The table below lists the volume per atom, band gap and formation energy of 15 crystals that contain gallium. All values were calculated with revPBE in SIESTA. Calculations with revPBE generally give slightly larger volumes than measurements, and the densities are correspondingly slightly too low.

```
crystal      structure  volume per atom (Å³)  band gap (eV)  formation energy (eV/atom)
GaPN2O              Cm                12.454           3.27                       -0.74
LuGa3O6             R3                11.328           2.34                       -2.04
GaAlN2            R-3m                 9.300           1.99                       -0.60
Ga3InO6             R3                11.169           1.59                       -1.56
AlGa2AsP2         Imm2                22.522           1.42                       -0.46
Ga2CdSe4           I-4                28.408           1.37                       -0.66
Sc2GaN3         Cmc2_1                13.160           1.14                       -1.31
Al3Ga2As3P2        R3m                23.224           1.04                       -0.48
VGaC2           P6_3mc                12.601           0.43                        0.37
Ga2InAsP2         Imm2                24.538           0.42                       -0.33
GaInN2            P3m1                14.385           0.18                       -0.12
GaIn2As2P         Imm2                27.561           0.00                       -0.29
LaGa2           P6/mmm                24.905           0.00                       -0.69
ScGa2Ru        Heusler                16.052           0.00                       -0.48
LuGaSn            Imma                24.156           0.00                       -0.28
```

- In this table, a larger volume per atom mostly goes along with a smaller band gap.
- One exception is Ga2CdSe4 compared with ScGa2Ru: its volume per atom is larger, 28.408 Å³ against 16.052 Å³, but its band gap of 1.37 eV is larger than the 0.00 eV of ScGa2Ru.
- For GaPN2O the volume per atom is 12.454 Å³, and for VGaC2 it is 12.601 Å³, which is almost the same. The band gap, on the other hand, is 3.27 eV for GaPN2O and 0.43 eV for VGaC2.